### Poisson's ratio, shear modulus and linear thermal expansion coefficient at 300 K of crystals that contain zinc

This table gives calculated values of the Poisson's ratio, shear modulus and linear thermal expansion coefficient at 300 K for 12 crystals that contain zinc. The calculations used PET-OMAD-S as implemented in UPET 0.3.1.

| crystal | structure | Poisson's ratio | shear modulus (GPa) | linear thermal expansion at 300 K (×10⁻⁶/K) |
|---|---|---|---|---|
| BaZn | CsCl type | 0.228 | 15 | 23 |
| LiZnAs | half-Heusler | 0.210 | 41 | 17 |
| ZnGaInSe4 | I-4 | 0.257 | 22 | 17 |
| SrZn2P2 | P-3m1 | 0.230 | 45 | 12 |
| Ba2ZnWO6 | Fm-3m | 0.311 | 58 | 11 |
| ZnGeN2 | R-3m | 0.291 | 103 | 11 |
| ZnAlInSe4 | I-4 | 0.253 | 21 | 11 |
| ZnBeTeSe | R3m | 0.267 | 33 | 8 |
| MgZnGe2O6 | R3 | 0.305 | 79 | 7 |
| MgZnSe2 | R3m | 0.338 | 19 | 6 |
| ZnHgSe2 | P-4m2 | 0.335 | 21 | 5 |
| ZnCd2HgSe4 | P-4m2 | 0.355 | 17 | 4 |

The shear modulus does not follow the linear thermal expansion coefficient at 300 K in any clear way for these crystals. The 6 crystals that contain selenium have a mean shear modulus of 22 GPa, compared with 57 GPa for the others.